# Table of mean nearest-neighbour distance, density and formation energy for crystals of space group Cm

This table covers 12 crystals of space group Cm. It gives their mean nearest-neighbour distance, density and formation energy, calculated with PBEsol. The program was Quantum ESPRESSO. Mean atomic mass comes from the chemical formula alone, not from the calculations.

| crystal | mean nearest-neighbour distance (Å) | density (g/cm³) | mean atomic mass (u) | formation energy (eV/atom) |
|---|---|---|---|---|
| Cd5PbSe3S3 | 2.5711 | 5.508 | 91.86 | -0.528 |
| CdCoSe2 | 2.3987 | 5.904 | 82.32 | -0.152 |
| Ta3Nb2C5 | 2.2498 | 11.574 | 78.87 | -0.236 |
| Zr2SnPb3O9 | 2.1081 | 8.277 | 71.12 | -2.204 |
| YScIn4N6 | 2.1301 | 6.036 | 56.43 | -0.584 |
| Mg6SbAs3 | 2.6770 | 3.678 | 49.24 | -0.535 |
| TaNbCoO6 | 1.8722 | 6.618 | 47.64 | -2.252 |
| Al2Ga3InN6 | 1.9324 | 5.464 | 38.50 | -0.769 |
| HfTi3O8 | 1.8759 | 4.984 | 37.51 | -3.253 |
| Al3AsP2 | 2.3809 | 2.841 | 36.30 | -0.522 |
| MgZn2O3 | 1.9671 | 4.752 | 33.84 | -1.864 |
| NaLiSi4N6 | 1.7981 | 3.055 | 18.86 | -1.216 |

In most cases a higher density goes with a higher mean atomic mass. This is a tendency, not a law. Compare Zr2SnPb3O9 and Cd5PbSe3S3. The density of Zr2SnPb3O9 is higher: 8.277 g/cm³ against 5.508 g/cm³. But its mean atomic mass is lower: 71.12 u against 91.86 u. For Cd5PbSe3S3 the mean atomic mass is higher than for Zr2SnPb3O9. The density of Cd5PbSe3S3 is nonetheless lower. This follows from the volumes per atom, 27.695 Å³ for Cd5PbSe3S3 and 14.267 Å³ for Zr2SnPb3O9. Ta3Nb2C5 has the highest density in the table, 11.574 g/cm³. Al3AsP2 has the lowest density, 2.841 g/cm³.